The table gives density and mean nearest-neighbour distance for 11 crystals that contain carbon, calculated with r2SCAN in the unnamed plane-wave code.

```
crystal,density (g/cm³),mean nearest-neighbour distance (Å)
VW3CN3 (P3m1),13.784,2.152
Hf3Mo3C2N4 (P-3m1),10.962,2.242
Ta2Nb4C3 (P-3m1),10.131,2.193
TaNb3C2N2 (I4/mmm),9.696,2.212
AlInSn4C2 (P-6m2),6.693,2.581
Ti2RuCN2 (Imm2),6.639,2.055
Y2CO (R-3m),5.574,2.470
Ge3C (P-6m2),5.488,2.112
TiNbAlC (P6_3mc),5.268,2.317
Rb4Cd2CS2 (P4/mmm),3.957,2.964
Al4SnC2 (R3m),3.867,2.149
```

The density and the mean nearest-neighbour distance show no obvious connection here. AlInSn4C2 and Ti2RuCN2 have nearly the same density (6.693 g/cm³ and 6.639 g/cm³) but clearly different mean nearest-neighbour distance: 2.581 Å against 2.055 Å.